For 9 crystals of space group C222 that contain silicon we tabulate the lattice parameter a and lattice parameter b. These are computed results, obtained with PW91 using GPAW. The mean atomic mass in the table is not a calculated result. It follows directly from the chemical formula.

| crystal | a (Å) | b (Å) | mean atomic mass (u) |
|---|---|---|---|
| TiV2Si6 | 4.65 | 8.018 | 35.4 |
| TiMo2Si6 | 4.71 | 8.117 | 45.4 |
| TiTa2Si6 | 4.78 | 8.314 | 64.3 |
| TiNb2Si6 | 4.78 | 8.320 | 44.7 |
| Hf2TiSi6 | 4.88 | 8.544 | 63.7 |
| Si2CO6 | 4.93 | 8.194 | 18.2 |
| TiSi2O6 | 5.20 | 9.502 | 22.2 |
| HfSi2O6 | 5.23 | 9.930 | 36.7 |
| Si2SnO6 | 5.26 | 9.621 | 30.1 |

As a general trend, a crystal with a larger lattice parameter b tends to have a larger lattice parameter a too. One case running against this is TiNb2Si6, whose lattice parameter b (8.320 Å) exceeds that of Si2CO6 (8.194 Å) while its lattice parameter a (4.78 Å) is smaller than that of Si2CO6 (4.93 Å).